Quantum ESPRESSO calculations with PBEsol gave the minimum optical phonon frequency and volume per atom of the 13 crystals that contain chlorine set out in the table.

| crystal | structure | min. optical phonon at Γ (cm⁻¹) | volume per atom (Å³) |
|---|---|---|---|
| LiCdCl3 | cubic perovskite | -184 | 26.8 |
| NaCdCl3 | cubic perovskite | -93 | 27.1 |
| Au3BrCl2 | I4/mmm | 26 | 21.3 |
| K5ICl4 | R-3m | 39 | 32.3 |
| CsKHCl | P4mm | 40 | 32.6 |
| CaCl2 | Pbcn | 45 | 27.0 |
| K2MgCl4 | I4/mmm | 55 | 26.6 |
| Ba2NCl | R-3m | 67 | 27.0 |
| GaCl3 | R-3c | 70 | 20.8 |
| Na2GaH4ClO4 | P4/nmm | 72 | 12.1 |
| RbClO3 | R3m | 73 | 17.5 |
| Ca2PCl | R-3m | 95 | 24.5 |
| FeAsCl | Pmn2_1 | 122 | 15.7 |

Of the crystals listed, FeAsCl has the highest minimum optical phonon frequency, at 122 cm⁻¹, whilst LiCdCl3 has the lowest, at -184 cm⁻¹. Taken across the table, the crystals with the larger volume per atom mostly show the lower minimum optical phonon frequency. Compare Ba2NCl and Au3BrCl2. Although Ba2NCl has the larger volume per atom (27.0 Å³, with 21.3 Å³ for Au3BrCl2), its minimum optical phonon frequency is higher, at 67 cm⁻¹ against 26 cm⁻¹. With a volume per atom of 27.1 Å³, NaCdCl3 is very near K2MgCl4 at 26.6 Å³. The minimum optical phonon frequency is another matter: -93 cm⁻¹ against 55 cm⁻¹. Imaginary phonon frequencies are shown in the table as negative values. Any such value means the structure is unstable in the form given.